Below are 16 crystals of space group C2/m. We calculated their formation energy and minimum direct gap with PBEsol, using VASP. The mean atomic mass is not a calculated result. It follows from the formula.

```
crystal     formation energy (eV/atom)  minimum direct gap (eV)  mean atomic mass (u)
Sc2Sn2O7                         -2.47                      2.9                 39.94
SiGe7                             0.01                      0.2                 67.06
HfSi3O8                          -2.90                      3.4                 32.56
Mg2Sn3O8                         -2.03                      2.5                 40.98
Sc2S3                            -1.97                      1.4                 37.22
WGe2O5                           -1.60                      2.8                 51.14
LaScAu2O4                        -2.20                      2.3                 80.23
Na2BiSbTe4                       -0.48                      1.2                110.89
Ba2GeSnF12                       -3.10                      5.2                 43.37
Ba2LaAg5O6                       -1.40                      1.2                 74.92
Zn2GeSnO6                        -1.62                      1.6                 41.81
Y3InN4                           -1.37                      1.3                 54.70
ScGa2Cu3O6                       -1.72                      1.5                 39.25
Y4SiO8                           -3.33                      3.6                 39.36
Na2GaCoO4                        -1.64                      1.1                 29.83
Bi4PBrO4                         -0.97                      0.2                101.08
```

Compare the minimum direct gap and formation energy columns. Mostly, where the minimum direct gap is larger, the formation energy is lower. Take WGe2O5 and Sc2S3. The minimum direct gap of WGe2O5 is larger (2.8 eV vs. 1.4 eV), but its formation energy is higher (-1.60 eV/atom vs. -1.97 eV/atom). This goes against the trend.